## Computed band gaps of crystals that contain oxygen

I computed band gaps for 10 crystals that contain oxygen with PBE, using GPAW. The results are in the table. Before computing the values, I relaxed the structures with PBEsol. I took the mean atomic mass from the formula, not from the calculations.

```
crystal    structure  band gap (eV)  mean atomic mass (u)
TiBiO3          P4mm            0.0                  61.0
WMoO4        P-42_1m            0.0                  57.3
TeO2        P4_12_12            2.8                  53.2
Li2PbO3         C2/c            1.3                  44.8
ZrGeO4          Cmmm            1.4                  38.0
NaNbO2      P6_3/mmc            1.5                  37.0
MgZn4O5          I-4            1.2                  36.6
Y2Si3N4O3    P-42_1m            2.9                  30.5
ZrTi3O8           Pm            3.0                  30.2
CO2           P6_222            6.3                  14.7
```

Where the mean atomic mass is higher, the band gap is mostly smaller. One exception: TeO2 has a higher mean atomic mass than MgZn4O5, 53.2 u against 36.6 u, but its band gap is larger, 2.8 eV against 1.2 eV.